The table lists the band gap and density of 8 crystals of space group P2_1 that contain oxygen. All values were calculated with r2SCAN in VASP.

\begin{tabular}{lrr}
\hline
crystal & band gap (eV) & density (g/cm³) \\
\hline
HfNbO4 & 0.000 & 8.3 \\
HfWO4 & 0.000 & 10.8 \\
SiGeAs2O & 1.164 & 4.2 \\
SiGeP2O & 1.500 & 3.1 \\
ZrSiO4 & 2.920 & 5.1 \\
TaAlO4 & 3.445 & 7.7 \\
SiGeN2O & 4.440 & 3.7 \\
SiO2 & 6.320 & 2.2 \\
\hline
\end{tabular}

Crystals with a higher density mostly have a smaller band gap. The trend has exceptions. One is TaAlO4. Its density is 7.7 g/cm³, above the 4.2 g/cm³ of SiGeAs2O. But its band gap, 3.445 eV, is larger than the 1.164 eV of SiGeAs2O.